The table lists the density of states near the Fermi level and density of 10 crystals of space group Cmm2. All values were calculated with PBEsol in the unnamed code.

| crystal | DOS within 0.2 eV of the Fermi level (states/eV per atom) | density (g/cm³) |
|---|---|---|
| Zn3CrAs2Cl2 | 0.24 | 4.96 |
| MnCu3Se2S2 | 0.35 | 4.91 |
| HfTiSiGe | 0.51 | 8.36 |
| TaAgW2 | 0.62 | 16.67 |
| MnW | 1.02 | 14.81 |
| NiCu3Se2S2 | 0.71 | 5.32 |
| TiTaW2 | 1.11 | 15.27 |
| FeCu3Se2S2 | 0.36 | 5.10 |
| TiNbSiGe | 0.51 | 6.48 |
| AlGa3Bi2As2 | 0.05 | 6.18 |

Across the table, the density of states near the Fermi level is highest for TiTaW2 and lowest for AlGa3Bi2As2. The two values are 1.11 states/eV per atom and 0.05 states/eV per atom. In most cases, a higher density goes with a higher density of states near the Fermi level. One exception concerns HfTiSiGe and NiCu3Se2S2. Of the two, HfTiSiGe has the higher density, at 8.36 g/cm³ compared with 5.32 g/cm³. Its density of states near the Fermi level of 0.51 states/eV per atom is nevertheless lower than the 0.71 states/eV per atom found for NiCu3Se2S2. A further exception is TaAgW2, which has a higher density than MnW (16.67 g/cm³ against 14.81 g/cm³). Its density of states near the Fermi level, however, is lower, at 0.62 states/eV per atom against 1.02 states/eV per atom. The mean density of states near the Fermi level is 0.92 states/eV per atom over the 3 crystals that contain tungsten. Over all other crystals it is 0.39 states/eV per atom.